The following table holds calculated lattice parameter b and volume per atom for 10 crystals of space group Cc that contain carbon. The calculations used MACE-MPA-0 and were run in MACE 0.3.16.

```
crystal,b (Å),volume per atom (Å³)
GeTe4C,9.4065,33.17
GeSe4C,9.1406,28.64
SiC2N4,8.9256,7.66
Al2Ga2CO4,8.7217,13.23
SiCO4,7.8242,11.11
GeCO4,7.6146,13.11
CO2,7.0974,8.32
Ge2CSO,6.3677,17.77
SiGeCSO,6.3304,17.14
Si2CSO,6.2098,15.94
```

With 33.17 Å³, GeTe4C has the largest volume per atom of all, while the volume per atom of SiC2N4, 7.66 Å³, is the smallest in the table. No tendency connects the volume per atom with the lattice parameter b among these crystals. A mean volume per atom of 21.97 Å³ is found for the 5 crystals that contain germanium, compared with 11.25 Å³ for the rest.

These calculations leave open whether all the crystals can be made, and a number of them exist only on paper.